Bulk modulus, mean nearest-neighbour distance and density of crystals of space group C2/m that contain selenium

For 9 crystals of space group C2/m that contain selenium I ran MACE-MPA-0 calculations in MACE to get the bulk modulus, mean nearest-neighbour distance and density. The values are in the table.

```
crystal	bulk modulus (GPa)	mean nearest-neighbour distance (Å)	density (g/cm³)
Lu4TiSe4O4	80.4	2.3104	7.87
Lu4HfSe4O4	78.0	2.3396	8.54
Lu4ZrSe4O4	73.2	2.3545	7.90
Mg3Zn2Se5	65.2	2.7021	4.92
Ge7TeSe6	60.8	2.8265	5.66
Ge4TeSeS2	58.8	2.7279	5.19
Pt3Te2Se4	47.5	2.5714	8.86
NaLiY2Se4	37.9	2.8937	4.37
Li2CeYSe4	28.9	2.8023	4.76
```

The bulk modulus of Lu4TiSe4O4, 80.4 GPa, is the highest bulk modulus here, while that of Li2CeYSe4, 28.9 GPa, is the lowest bulk modulus. Where the mean nearest-neighbour distance is larger, the bulk modulus is usually lower. The rule is not strict. I note Ge7TeSe6 as an exception. Against Pt3Te2Se4, it has the larger mean nearest-neighbour distance (2.8265 Å against 2.5714 Å), while its bulk modulus is higher (60.8 GPa against 47.5 GPa). I followed one element down its group: Lu4TiSe4O4 80.4 GPa, Lu4ZrSe4O4 73.2 GPa, Lu4HfSe4O4 78.0 GPa. The bulk modulus goes up at some steps and down at others.